Fermi velocity, density of states near the Fermi level, density and mean nearest-neighbour distance calculated for crystals that contain hafnium

The Fermi velocity, density of states near the Fermi level, density and mean nearest-neighbour distance of 7 crystals that contain hafnium are listed in the table below. All values were calculated at the PBEsol level with VASP.

```
crystal  structure  mean Fermi velocity (×10⁵ m/s)  DOS within 0.2 eV of the Fermi level (states/eV per atom)  density (g/cm³)  mean nearest-neighbour distance (Å)
HfNi2W        Pmmm                           3.644                                                        1.0            14.27                                2.619
HfSi     NiAs type                           4.464                                                        0.3             8.80                                2.697
HfSe2     fluorite                           5.534                                                        0.3             8.26                                2.801
Hf2InC        R-3m                           6.221                                                        0.2            11.70                                2.465
HfPt2Sn    Heusler                           6.471                                                        0.5            16.11                                2.844
HfNbC2      P4/mmm                           7.097                                                        0.3            10.61                                2.257
Hf2NO         R-3m                           7.213                                                        0.4            14.14                                2.224
```

A tendency for the density of states near the Fermi level to be higher in crystals whose density is higher can be seen in the table. A deviation is observed for Hf2InC compared with HfSi. Its density is higher (11.70 g/cm³ against 8.80 g/cm³), but its density of states near the Fermi level (0.2 states/eV per atom) is lower than that of HfSi (0.3 states/eV per atom).